Calculated elastic constant C44 and lattice parameter a for crystals of space group P3m1 that contain carbon

Collected here are 12 crystals of space group P3m1 that contain carbon together with their elastic constant C44 and lattice parameter a, as calculated in the unnamed plane-wave code with PBEsol.

| crystal | C44 (GPa) | a (Å) |
|---|---|---|
| HfMo2SiC4 | 46.4 | 3.3625 |
| Ge3C | 50.5 | 3.5798 |
| ZrWC | 56.1 | 3.1145 |
| WSi3C4 | 109.6 | 3.0847 |
| Si5PbC6 | 116.3 | 3.1763 |
| Hf2WCN2 | 139.7 | 2.9971 |
| ZrAl2W3C2 | 149.5 | 3.0624 |
| TiAl2W3C2 | 151.7 | 2.9905 |
| HfAl2W3C2 | 152.2 | 3.0525 |
| HfWCN | 165.6 | 2.9701 |
| Hf2TaC2N | 216.8 | 3.2039 |
| Nb2WCN2 | 247.2 | 2.9231 |

Of the crystals in the table, Nb2WCN2 has the highest elastic constant C44, at 247.2 GPa, while HfMo2SiC4 has the lowest, at 46.4 GPa. The elastic constant C44 and the lattice parameter a largely run against each other: a higher elastic constant C44 usually comes with a smaller lattice parameter a. Hf2TaC2N and Hf2WCN2 provide a counterexample. The elastic constant C44 of Hf2TaC2N is higher (216.8 GPa against 139.7 GPa), but the lattice parameter a of Hf2TaC2N is larger (3.2039 Å against 2.9971 Å). Going down the group in the series TiAl2W3C2 151.7 GPa, ZrAl2W3C2 149.5 GPa, HfAl2W3C2 152.2 GPa, the elastic constant C44 does not change in one direction. A mean elastic constant C44 of 192.3 GPa belongs to the 4 crystals that contain nitrogen, and one of 104.0 GPa to all the others.